Films that contain platinum: density of states near the Fermi level and surface energy

We look at the density of states near the Fermi level and surface energy of 11 films that contain platinum. The numbers are calculated, not measured. The method is PBEsol, and the program is CP2K.

```
crystal,crystal structure,film,DOS within 0.2 eV of the Fermi level (states/eV per atom),surface energy (J/m²)
Co3Pt(111),Cu3Au type,4.2 Å,1.044,2.240
Cu2Pt(001),I4/mmm,14.7 Å,0.425,1.940
CoPtO2(11-20),R-3m,8.4 Å,0.494,1.998
Pt2SiGe(001),P2_1,16.3 Å,0.299,0.972
NiPtGe2(100),Pmn2_1,7.2 Å,0.491,1.516
PtSi(001),Pnma,11.8 Å,0.277,1.819
AlPt(110),CsCl type,10.8 Å,0.378,1.221
PtRu2(110),C2/m,5.2 Å,1.336,3.140
AlPt3(101),I4/mcm,4.5 Å,0.841,2.079
PtIrGe2(100),Pmn2_1,3.7 Å,0.734,1.279
PtTeSe(11-20),P3m1,9.8 Å,0.332,0.969
```

A higher surface energy usually means a higher density of states near the Fermi level in this table. The link is a tendency, not an exact one. Cu2Pt(001) and PtIrGe2(100) do not fit the tendency. Cu2Pt(001) has a higher surface energy (1.940 J/m², against 1.279 J/m² for PtIrGe2(100)). Its density of states near the Fermi level is lower all the same (0.425 states/eV per atom, against 0.734 states/eV per atom). PtRu2(110) has the highest density of states near the Fermi level here, 1.336 states/eV per atom. PtSi(001) has the lowest, 0.277 states/eV per atom.